# Calculated effective electron mass and minimum direct gap for crystals that contain calcium

Below, the effective electron mass and minimum direct gap of 13 crystals that contain calcium are shown. These values were obtained from PBE calculations in SIESTA. The crystal structures were relaxed beforehand with PBEsol. This is a different method. The mean atomic mass is not a result of the calculations. It follows from the formula.

| crystal | structure | electron mass (mₑ) | minimum direct gap (eV) | mean atomic mass (u) |
|---|---|---|---|---|
| CaIn2Se4 | Aem2 | 0.21 | 1.529 | 83.7 |
| Ca4SbPO | I4mm | 0.23 | 1.292 | 47.0 |
| Ca3BiPO8 | R3m | 0.29 | 1.473 | 37.6 |
| Ca2HfSnO6 | P4/mmm | 0.32 | 3.171 | 47.3 |
| Ca2ZrSnO6 | Amm2 | 0.41 | 3.271 | 38.6 |
| BaCaTi2O6 | P4/mmm | 0.55 | 2.096 | 36.9 |
| SrCaO2 | Pnma | 0.57 | 3.257 | 39.9 |
| CaHf2PbO6 | P4/mmm | 0.63 | 3.495 | 70.0 |
| CaZr2PbO6 | Pmm2 | 0.65 | 3.618 | 52.6 |
| Ca2LaNbO6 | Fm-3m | 0.66 | 2.972 | 40.8 |
| CaLaScO4 | I4mm | 0.70 | 2.442 | 41.1 |
| BaCaZr2O6 | Amm2 | 0.77 | 3.690 | 45.6 |
| CaZrAl2O6 | R32 | 1.81 | 3.721 | 28.1 |

Of all entries, the effective electron mass of CaZrAl2O6 is largest (1.81 mₑ). That of CaIn2Se4 is smallest (0.21 mₑ). On the whole, the minimum direct gap is larger in crystals whose effective electron mass is larger. The trend is not without exceptions. One exception is CaLaScO4 compared with Ca2ZrSnO6: CaLaScO4 has the larger effective electron mass of the two (0.70 mₑ against 0.41 mₑ), yet its minimum direct gap is smaller (2.442 eV against 3.271 eV). A mean effective electron mass of 0.91 mₑ is obtained for the 4 crystals that contain zirconium. The remaining crystals give 0.46 mₑ.